## Electron affinity and ionisation energy of single layers

Below are electron affinity and ionisation energy of 6 single layers. None of the values is measured. They were computed in VASP 6.6.1 with HSE06. Before these calculations, each structure was relaxed with r2SCAN.

\begin{tabular}{lrr}
\hline
crystal & electron affinity (eV) & ionisation energy (eV) \\
\hline
AsTeCl & 3.692 & 6.43 \\
Mo2TeS3 & 3.881 & 5.87 \\
ZrS3 & 4.517 & 6.59 \\
HfS3 & 4.527 & 6.53 \\
ScTeCl & 4.574 & 7.56 \\
TiS3 & 4.651 & 5.77 \\
\hline
\end{tabular}

In this set, the ionisation energy does not follow the electron affinity in any clear way. Of the crystals listed, 3 contain tellurium. On average, their electron affinity is 4.049 eV. For the others it is 4.565 eV. TiS3 has the largest electron affinity in the table: 4.651 eV. AsTeCl has the smallest: 3.692 eV.